**Band gaps of crystals that contain caesium, computed values**

For 13 crystals that contain caesium, the band gaps given here were obtained from HSE06@PBE calculations carried out with GPAW. The geometries were taken from an earlier relaxation with PBEsol. The mean atomic mass listed in the table is not a result of the calculations but follows directly from the chemical formula.

```
crystal          structure  mean atomic mass (u)  band gap (eV)
CsKHCl                P4mm                  52.1            3.9
Cs2NaAlCl6           Fm-3m                  52.8            5.6
CsI              CsCl type                 129.9            4.9
Cs2O          antifluorite                  93.9            3.3
Cs2Sn2Br3Cl3         P-4m2                  84.9            0.8
CsCl             CsCl type                  84.2            6.6
Cs2SnCl6             Fm-3m                  66.4            4.0
Cs2RbI3              P-3m1                 122.0            4.7
CsRbF2              P4/mmm                  64.1            7.2
Cs2Pb2BrCl5           Cmmm                  93.7            2.6
CsKZnSe2             P-4m2                  79.1            1.6
CsSi              I4_1/acd                  80.5            1.6
CsNaTa2O6             Amm2                  61.4            4.1
```

Across these entries, the band gap does not follow the mean atomic mass in any recognizable way. Although the mean atomic mass of Cs2Sn2Br3Cl3 (84.9 u) is almost equal to that of CsCl (84.2 u), their band gaps differ markedly, at 0.8 eV and 6.6 eV.